## Calculated effective hole masses of crystals of space group P3m1

For 7 crystals of space group P3m1 we compute the effective hole masses with PBEsol, using ABINIT, and collect the results in the table below. Before these calculations, we relax the crystal structures with PBE. The mean atomic mass does not come from the calculations. It follows directly from the formula.

```
crystal     hole mass (mₑ)  mean atomic mass (u)
Zn2TeSe               0.18                    84
Ga5InAs3P3            0.08                    65
AlGaInP3              0.23                    51
Al3AsP2               0.30                    36
YAlO3                 1.36                    33
Si7GeC8               0.62                    23
B2PN                  0.32                    17
```

The effective hole mass spans a range from 0.08 mₑ for Ga5InAs3P3 to 1.36 mₑ for YAlO3. On the whole, the mean atomic mass falls as the effective hole mass rises, although the trend admits exceptions. One exception concerns YAlO3 and B2PN: YAlO3 has the larger effective hole mass, 1.36 mₑ compared with 0.32 mₑ, but its mean atomic mass, 33 u, is higher than the 17 u of B2PN. The mean effective hole mass is 0.23 mₑ among the 4 crystals that contain phosphorus and 0.72 mₑ among the others.